**Comparing density of states near the Fermi level and work function across films that contain nitrogen**

Here we have calculated the density of states near the Fermi level and work function for 6 films that contain nitrogen, using PBE as the method and VASP as the program, and collected the results in a table. The structures used here were not relaxed with the same method but had been relaxed beforehand with PBEsol.

```
crystal	crystal structure	film	DOS within 0.2 eV of the Fermi level (states/eV per atom)	work function (eV)
TaNbN2(100)	Imm2	8.8 Å	0.53	4.26
VN(11-20)	WC type	8.1 Å	0.62	4.07
TiN(110)	rock salt	17.8 Å	0.43	3.12
Ti2NbN3(001)	I4/mmm	6.4 Å	0.35	3.02
ZrHfN2(100)	Pmmn	9.4 Å	0.52	3.82
NbN(11-20)	WC type	5.9 Å	0.63	4.00
```

Reading down the column, we find that the work function is largest for TaNbN2(100), at 4.26 eV, and smallest for Ti2NbN3(001), at 3.02 eV. There is a clear trend between the work function and the density of states near the Fermi level. On the whole, the crystals with a larger work function also show a higher density of states near the Fermi level. An exception can be found in TaNbN2(100) and NbN(11-20). With 4.26 eV, TaNbN2(100) has a larger work function than NbN(11-20) with 4.00 eV, yet its density of states near the Fermi level (0.53 states/eV per atom) is lower than the density of states near the Fermi level of NbN(11-20) (0.63 states/eV per atom).